### Mean nearest-neighbour distance, band gap and density in a set of crystals that contain strontium

This section reports calculated mean nearest-neighbour distance, band gap and density for 11 crystals that contain strontium. All values come from rev-vdW-DF2 calculations carried out in VASP.

```
crystal               mean nearest-neighbour distance (Å)  band gap (eV)  density (g/cm³)
SrTiO3 (P4mm)                                        2.09           1.83              5.1
SrSnO2 (P4mm)                                        2.29           1.09              5.8
Sr2Pb2SO3 (Fmm2)                                     2.46           0.64              6.6
Sr3Co2S5Cl2 (I4/mmm)                                 2.54           0.00              4.0
SrO (rock salt)                                      2.58           3.24              5.0
Sr2N (R-3m)                                          2.60           0.00              3.6
Sr2Zr2Te3Se3 (Amm2)                                  2.88           0.00              5.3
SrS (rock salt)                                      3.01           2.39              3.7
SrPbPI (R3m)                                         3.02           1.56              5.7
SrPbSbI (R3m)                                        3.20           1.24              5.9
Sr3SnI8 (P3m1)                                       3.26           1.91              4.4
```

Within this set, knowing the density of a crystal says little about its mean nearest-neighbour distance. Among the crystals that contain lead, 3 in all, the mean density comes to 6.1 g/cm³, whereas the other entries give a mean of 4.6 g/cm³. The mean nearest-neighbour distances of SrSnO2 and SrPbSbI, at 2.29 Å and 3.20 Å, are well apart, even though their densities are nearly equal at 5.8 g/cm³ and 5.9 g/cm³. Of the crystals listed, Sr2Pb2SO3 has the highest density, at 6.6 g/cm³, and Sr2N the lowest density, at 3.6 g/cm³.